For 10 films with (001) faces that contain sulfur, band gap and electron affinity were calculated with PBEsol using Quantum ESPRESSO 7.5. The results are tabulated below.

| crystal | crystal structure | film | band gap (eV) | electron affinity (eV) |
|---|---|---|---|---|
| Na2CdSnS4(001) | I-42m | 9.9 Å | 0.4 | 5.7 |
| Ti3SO5(001) | – | 14 Å, S at the surface | 1.9 | 5.2 |
| TaAgS3(001) | Pnma | 6.1 Å | 0.4 | 5.2 |
| Hf3S2O4(001) | – | 8 Å, S at the surface | 1.7 | 5.0 |
| Zr3Hf3S4O8(001) | – | 8 Å, S at the surface | 2.0 | 4.9 |
| Ca3Mo3S4O8(001) | – | 8 Å, S at the surface | 1.7 | 4.9 |
| Na3PSeS3(001) | – | 14 Å, Se at the surface | 2.1 | 3.7 |
| Na3PS4(001) | – | 14 Å, S at the surface | 2.4 | 3.4 |
| MgS(001) | – | 10 Å, Mg at the surface | 2.9 | 2.7 |
| La2SO6(001) | C2/c | 11.9 Å | 4.0 | 1.0 |

Crystals with a larger band gap mostly have a smaller electron affinity. One exception is Ti3SO5(001) compared with Hf3S2O4(001): its band gap is larger (1.9 eV against 1.7 eV), but its electron affinity is larger (5.2 eV against 5.0 eV).